### Maximum zone-centre phonon frequency without LO shift, refractive index and band gap in crystals of three elements

The table lists the maximum zone-centre phonon frequency without LO shift, refractive index and band gap of 15 crystals of three elements, calculated with PBE in VASP 6.6.1.

<table>
<tr><th>crystal</th><th>structure</th><th>max. phonon at Γ, no LO shift (cm⁻¹)</th><th>long-wavelength refractive index</th><th>band gap (eV)</th></tr>
<tr><td>Li2PdO2</td><td>Immm</td><td>593.77</td><td>2.3</td><td>1.1</td></tr>
<tr><td>LiTaN2</td><td>R-3m</td><td>748.74</td><td>2.9</td><td>1.3</td></tr>
<tr><td>LiAgF2</td><td>P3m1</td><td>524.98</td><td>1.8</td><td>1.7</td></tr>
<tr><td>LuBiO3</td><td>P3m1</td><td>458.16</td><td>2.5</td><td>2.0</td></tr>
<tr><td>Ti3GeO8</td><td>P-4m2</td><td>695.03</td><td>2.5</td><td>2.0</td></tr>
<tr><td>Mg3ZnO4</td><td>Pm-3m</td><td>505.62</td><td>1.9</td><td>2.1</td></tr>
<tr><td>CaCrO4</td><td>I4_1/amd</td><td>913.33</td><td>1.9</td><td>2.2</td></tr>
<tr><td>RbLuS2</td><td>R-3m</td><td>271.97</td><td>2.2</td><td>2.3</td></tr>
<tr><td>KTlI2</td><td>P4/mmm</td><td>92.80</td><td>2.1</td><td>2.6</td></tr>
<tr><td>CaSb2O6</td><td>P-31m</td><td>629.15</td><td>1.9</td><td>2.7</td></tr>
<tr><td>BaSb2O6</td><td>P-31m</td><td>622.69</td><td>1.9</td><td>2.8</td></tr>
<tr><td>LiNO3</td><td>R-3c</td><td>1367.05</td><td>1.6</td><td>3.0</td></tr>
<tr><td>CaBe3O4</td><td>P-62c</td><td>1014.02</td><td>1.8</td><td>3.9</td></tr>
<tr><td>CaMgF4</td><td>Cmmm</td><td>459.66</td><td>1.4</td><td>6.7</td></tr>
<tr><td>Rb2SiF6</td><td>Fm-3m</td><td>690.73</td><td>1.4</td><td>7.0</td></tr>
</table>

- Crystals with higher refractive indices mostly have smaller band gaps.
- Compare KTlI2 and LiAgF2. With 2.1, the refractive index of KTlI2 is higher than the 1.8 of LiAgF2, yet its band gap, 2.6 eV, is larger than 1.7 eV.
- Splitting the table by whether the crystals contain fluorine gives a mean refractive index of 1.5 for those 3 and 2.1 for the others.